### Point defects in crystals that contain platinum: distance to the site's neighbours, change in volume per atom and density of states near the Fermi level

Below are the distance to the site's neighbours, change in volume per atom and density of states near the Fermi level of 7 point defects in crystals that contain platinum. All values come from HSE06 calculations run in the unnamed code.

| crystal | crystal structure | defect | mean distance to neighbours (Å) | change in volume (%) | DOS within 0.4 eV of the Fermi level (states/eV per atom) |
|---|---|---|---|---|---|
| PtSi | Pnma | 25% Pb | 2.8843 | 12.170 | 0.2 |
| TiPt8 | I4/mmm | 6.25% Au | 2.8119 | 0.897 | 0.6 |
| AlPt3 | Cu3Au type | Ga-doped, cell of 32 atoms | 2.7586 | 0.207 | 0.5 |
| InPt7 | Fm-3m | Sn-doped, cell of 32 atoms | 2.8043 | 0.141 | 0.8 |
| Ag3Pt | Cu3Au type | Co-doped, cell of 32 atoms | 2.8681 | -0.105 | 0.2 |
| Pt5Rh | P4/mmm | Cu-doped, cell of 54 atoms | 2.7082 | -0.393 | 1.0 |
| Pt2Si | P-62m | 16.7% Ni | 2.7077 | -2.950 | 0.2 |

PtSi with 25% Pb has the largest distance to the site's neighbours, 2.8843 Å, while Pt2Si with 16.7% Ni has the smallest, 2.7077 Å. Where the distance to the site's neighbours is larger, the change in volume per atom is mostly larger too. Co-doped Ag3Pt departs from this pattern relative to Ga-doped AlPt3. Its distance to the site's neighbours is larger, 2.8681 Å against 2.7586 Å, while its change in volume per atom is smaller, -0.105 % against 0.207 %.